Table: shear modulus and volume per atom of crystals of space group C2/m

For 10 crystals of space group C2/m, the table lists shear modulus and volume per atom. These are calculated values, obtained with SevenNet-0 in SevenNet.

| crystal | shear modulus (GPa) | volume per atom (Å³) |
|---|---|---|
| Mg2MnB6 | 108 | 8.4 |
| Ti2SiGeO8 | 120 | 9.8 |
| Na2VFeO4 | 35 | 11.0 |
| Hf4CN3 | 109 | 11.9 |
| ScInO3 | 31 | 13.1 |
| Ti2V2WMo | 30 | 16.1 |
| Hf9Ta3In10 | 32 | 22.1 |
| TiMo2SnSe8 | 13 | 23.3 |
| Ba2SiN2Cl2 | 10 | 26.6 |
| Cs2AgAuO2 | 5 | 31.8 |

Of all the crystals here, Cs2AgAuO2 has the largest volume per atom (31.8 Å³) and Mg2MnB6 the smallest (8.4 Å³). The table suggests that the volume per atom tends to be smaller in crystals whose shear modulus is higher, at least as a rule. Take Ti2SiGeO8 and Mg2MnB6, which do not fit: the shear modulus of Ti2SiGeO8 is higher (120 GPa, against 108 GPa for Mg2MnB6), whilst its volume per atom is larger (9.8 Å³, against 8.4 Å³).